The density, mean nearest-neighbour distance and minimum direct gap were calculated for 11 crystals that contain sulfur. The method is r2SCAN. The program is VASP 6.6.1.

```
crystal       structure  density (g/cm³)  mean nearest-neighbour distance (Å)  minimum direct gap (eV)
AlPS4               I-4            2.272                               2.0855                    3.041
MgZn4S5             R3m            3.679                               2.3416                    2.830
ZnCu2SiS4           I-4            4.043                               2.2081                    2.097
BiPS4              Cmcm            3.892                               2.1349                    1.707
Mg2Cd2TeSeS2       Amm2            4.148                               2.5433                    1.640
Cd6TeS5            P31m            4.950                               2.5693                    1.395
GeS2             P6_222            2.599                               2.2343                    1.302
ZrPt2SnS8          C2/m            5.418                               2.4350                    1.103
CdAg2GeS4        Pmn2_1            4.778                               2.3389                    1.055
HfCu2HgSeS3          Cm            6.448                               2.3699                    0.839
Cd3TeS2            P3m1            5.140                               2.5907                    0.326
```

Crystals with a higher density mostly have a smaller minimum direct gap. One exception is ZnCu2SiS4. It has a higher density than GeS2 (4.043 g/cm³ against 2.599 g/cm³), but a larger minimum direct gap (2.097 eV against 1.302 eV).